# Mean nearest-neighbour distance, minimum optical phonon frequency and maximum zone-centre phonon frequency without LO shift of crystals of space group P4/mmm

Below you'll find 15 crystals of space group P4/mmm with their mean nearest-neighbour distance, minimum optical phonon frequency and maximum zone-centre phonon frequency without LO shift. These are calculated values. The method was PET-MAD-S 1.6, run in UPET.

```
crystal,mean nearest-neighbour distance (Å),min. optical phonon at Γ (cm⁻¹),"max. phonon at Γ, no LO shift (cm⁻¹)"
GePbB12,1.8686,-142.2,1299
BaHfAl2O6,1.9928,-230.4,882
SrTi2PbO6,2.1190,-139.0,706
Zr3TiN4,2.2041,121.0,587
LiInO,2.1486,145.9,364
CdZnS2,2.6394,-78.7,306
ZrAl,2.9793,257.0,294
HfCrFe2,2.4887,92.0,290
MgZn3Bi2S,2.7285,-157.1,287
Sc2PCl3,2.5372,71.3,280
Na4SeS,2.8568,118.7,240
NaAs,2.9829,137.9,219
NaPb,3.3866,120.4,171
NaTlPb2I6,3.3879,-84.7,128
Pb2SbI,3.2436,-63.4,101
```

NaTlPb2I6 comes out with the largest mean nearest-neighbour distance, 3.3879 Å. At the other end is GePbB12, with 1.8686 Å. Maximum zone-centre phonon frequency without LO shift and mean nearest-neighbour distance mostly move in opposite directions. Where the maximum zone-centre phonon frequency without LO shift is higher, the mean nearest-neighbour distance is usually smaller. ZrAl is one case that doesn't fit. Its maximum zone-centre phonon frequency without LO shift of 294 cm⁻¹ is higher than the 280 cm⁻¹ of Sc2PCl3. Its mean nearest-neighbour distance of 2.9793 Å is larger than the 2.5372 Å of Sc2PCl3. Another exception is CdZnS2 compared with HfCrFe2. CdZnS2 has the higher maximum zone-centre phonon frequency without LO shift, at 306 cm⁻¹ against 290 cm⁻¹. Its mean nearest-neighbour distance is nonetheless larger, at 2.6394 Å against 2.4887 Å for HfCrFe2. The phonon frequencies are listed in the table. Imaginary frequencies appear there with a negative sign. A structure with such a frequency is not stable in this form.